Each row gives effective electron mass and minimum direct gap for one of 19 crystals of space group R3m. The values come from rev-vdW-DF2 calculations in Quantum ESPRESSO.

| crystal | electron mass (mₑ) | minimum direct gap (eV) |
|---|---|---|
| MgSiO3 | 0.3 | 0.425 |
| LiPO3 | 0.7 | 3.280 |
| SrPbSbI | 0.3 | 1.354 |
| MgSn7O8 | 0.8 | 1.064 |
| TaPb3PO8 | 0.7 | 2.913 |
| SrPbPI | 0.4 | 1.612 |
| ScInAsCl | 1.2 | 1.530 |
| AgPO3 | 0.4 | 1.554 |
| SnPbI2Br2 | 0.4 | 2.059 |
| MoS2 | 0.6 | 1.727 |
| SrPbAsI | 0.4 | 1.519 |
| Ge4SnTe4S | 0.3 | 0.606 |
| GeBi2Se4 | 0.3 | 0.352 |
| VPb3PO8 | 1.2 | 3.191 |
| Ge4SnTe2S3 | 0.3 | 0.463 |
| MoH3F3 | 2.6 | 2.879 |
| SiPbSbP | 0.3 | 1.105 |
| BN | 0.5 | 4.711 |
| Zn3PbO4 | 0.2 | 0.905 |

- The largest minimum direct gap is found for BN, with 4.711 eV. The smallest is found for GeBi2Se4, with 0.352 eV.
- In most cases, the crystal with the larger minimum direct gap also has the larger effective electron mass.
- SnPbI2Br2 and MgSn7O8 go against this tendency. SnPbI2Br2 has the larger minimum direct gap of the two (2.059 eV against 1.064 eV). Yet its effective electron mass is smaller: 0.4 mₑ against 0.8 mₑ.
- TaPb3PO8 and MoH3F3 have nearly the same minimum direct gap, 2.913 eV and 2.879 eV. Their effective electron masses differ clearly: 0.7 mₑ against 2.6 mₑ.
- Down the group, with only one element changed, the minimum direct gap falls steadily: SrPbPI 1.612 eV, SrPbAsI 1.519 eV, SrPbSbI 1.354 eV.
- Averaged over the 3 crystals that contain germanium, the minimum direct gap is 0.474 eV. Over the remaining crystals it is 1.989 eV.

These calculations do not tell us whether each crystal can be made. Some of them exist only on paper.